Computed mean nearest-neighbour distance and energy above the bulk for sheets that contain iodine

The table below lists the mean nearest-neighbour distance and energy above the bulk of 8 sheets that contain iodine, all calculated with PET-OMat-S+D3(BJ) in UPET 0.3.1.

| crystal | form | mean nearest-neighbour distance (Å) | energy above the bulk (J/m²) |
|---|---|---|---|
| SnPbI4 | single layer | 3.20 | 0.185 |
| CaPb3I8 | single layer | 3.18 | 0.192 |
| BiTeI | 4 layers | 3.11 | 0.288 |
| SbI3 | single layer | 3.03 | 0.207 |
| MgCdI4 | single layer | 2.94 | 0.209 |
| HgI2 | 3 layers | 2.84 | 0.241 |
| CrI2 | single layer | 2.73 | 0.262 |
| HfIN | 3 layers | 2.44 | 0.385 |

No crystal here goes above the energy above the bulk of HfIN, which is 0.385 J/m², or below that of SnPbI4, which is 0.185 J/m². A higher energy above the bulk mostly goes with a smaller mean nearest-neighbour distance in this table, although the trend is not strict. Not all crystals follow this pattern. The energy above the bulk is higher for BiTeI (0.288 J/m²) than for MgCdI4 (0.209 J/m²), whereas the mean nearest-neighbour distance of BiTeI (3.11 Å) is larger than that of MgCdI4 (2.94 Å).